Listed here are 11 crystals of three elements together with their minimum direct gaps, as calculated in VASP at the mBJ level. Structural relaxation was carried out separately, with r2SCAN, before these values were calculated. The mean atomic mass column is derived from the formula, not from the calculations.

```
crystal                    minimum direct gap (eV)  mean atomic mass (u)
TiSn3S8 (R-3m)                                1.38                  55.0
Y2AlN3 (C2/m)                                 1.56                  41.1
LuBiO4 (C2/c)                                 1.82                  74.7
PbTiO3 (cubic perovskite)                     2.15                  60.6
TiMnO3 (R-3)                                  2.22                  30.2
Ga2CdSe4 (I-4)                                2.55                  81.1
PbTiO3 (P4mm)                                 3.12                  60.6
HfWO5 (C2)                                    3.53                  63.2
Sc2Sn2O7 (Fd-3m)                              4.42                  39.9
ZnAgF3 (cubic perovskite)                     4.68                  46.0
Cs3TaO8 (I-42m)                               5.39                  59.0
```

The minimum direct gap ranges from 1.38 eV for TiSn3S8 to 5.39 eV for Cs3TaO8. Knowing the minimum direct gap of a crystal in this set gives little indication of its mean atomic mass. The 4 crystals that contain titanium have a mean minimum direct gap of 2.22 eV. For the remainder the mean is 3.42 eV.